## Band gaps for a set of crystals that contain oxygen

We consider here 11 crystals that contain oxygen, whose band gaps were computed with PBEsol in FLEUR and are listed in the table that follows. The calculations start from structures that had been relaxed with PBE. The mean atomic mass is not a result of the calculations but follows directly from the chemical formula.

\begin{tabular}{lrrr}
\hline
crystal & structure & mean atomic mass (u) & band gap (eV) \\
\hline
Cd6SiGeO2 & Imm2 & 81 & 0.000 \\
Gd2O3 & P6/mmm & 72 & 1.567 \\
In2CO & P3m1 & 64 & 0.000 \\
CrPbO3 & cubic perovskite & 61 & 0.000 \\
BaTiSnPbO6 & F-43m & 61 & 2.690 \\
Ga2SeO2 & I4/mmm & 50 & 0.000 \\
BaCaZr2O6 & Imm2 & 46 & 3.611 \\
MgZn2CdO4 & Pm & 41 & 0.662 \\
KNbO3 & Amm2 & 36 & 2.154 \\
MgZn3O4 & P3m1 & 36 & 1.065 \\
Li4IrRuO6 & C2 & 35 & 0.000 \\
\hline
\end{tabular}

One looks in vain here for a systematic link between the band gap and the mean atomic mass.